Here we turn to 7 crystals of space group P-6m2. Their lattice parameter c, volume per atom and density, as calculated with r2SCAN-L in VASP 6.6.1, are listed in the table that follows.

```
crystal    c (Å)  volume per atom (Å³)  density (g/cm³)
Mg2CrMoN4  10.36                   9.2            5.719
TiMo3N4    11.35                  10.0            8.124
V2W3C5     13.86                  10.1           11.746
TiW3N4     11.55                  10.1           13.433
W3Mo2C5    14.21                  10.5           12.694
TiTa3N4    11.51                  10.7           12.597
Ta2W3C5    14.33                  10.9           14.782
```

The density ranges from 5.719 g/cm³ for Mg2CrMoN4 up to 14.782 g/cm³ for Ta2W3C5. The table suggests that the density generally follows the lattice parameter c: crystals whose lattice parameter c is larger mostly have a density that is higher too. Looking closely, V2W3C5 and TiW3N4 do not fit the pattern. The lattice parameter c is 13.86 Å for V2W3C5 and 11.55 Å for TiW3N4, while the density is 11.746 g/cm³ for V2W3C5 and 13.433 g/cm³ for TiW3N4, so the density of V2W3C5 is lower. Splitting the table into the 4 crystals that contain tungsten and those that do not, we find mean values of the density of 13.164 g/cm³ and 8.813 g/cm³ respectively.